Formation energy and density of states near the Fermi level for a set of crystals that contain hafnium

I run LDA calculations in GPAW 26.7.0 for 10 crystals that contain hafnium, and the table shows the resulting formation energy and density of states near the Fermi level. No calculation goes into the mean atomic mass. The formula fixes it.

| crystal | formation energy (eV/atom) | DOS within 0.2 eV of the Fermi level (states/eV per atom) | mean atomic mass (u) |
|---|---|---|---|
| Hf2CN (R-3m) | -1.6389 | 0.22 | 95.7 |
| HfMoN2 (P-3m1) | -1.2528 | 0.28 | 75.6 |
| Hf2CN (P-3m1) | -1.4432 | 0.29 | 95.7 |
| HfTaNbC3 (Imm2) | -0.8121 | 0.29 | 81.4 |
| BaHfAg2Sb4 (P4mm) | -0.4084 | 0.38 | 127.3 |
| ZrHfTa2Si4 (Pmm2) | -0.3897 | 0.44 | 93.0 |
| ZrHfB2 (P4/mmm) | -0.4002 | 0.55 | 72.8 |
| HfMoC (P3m1) | -0.4743 | 0.70 | 95.5 |
| BaHfPt2 (Amm2) | -0.5672 | 0.72 | 176.5 |
| Sc2HfFe (P4/mmm) | -0.0593 | 1.04 | 81.1 |

Crystals with a higher density of states near the Fermi level mostly have a higher formation energy as well, though not without exception. Against this tendency, BaHfPt2 has a higher density of states near the Fermi level than ZrHfTa2Si4 (0.72 states/eV per atom against 0.44 states/eV per atom) and yet a lower formation energy (-0.5672 eV/atom against -0.3897 eV/atom). The density of states near the Fermi level is highest for Sc2HfFe, at 1.04 states/eV per atom, and lowest for Hf2CN (R-3m), at 0.22 states/eV per atom.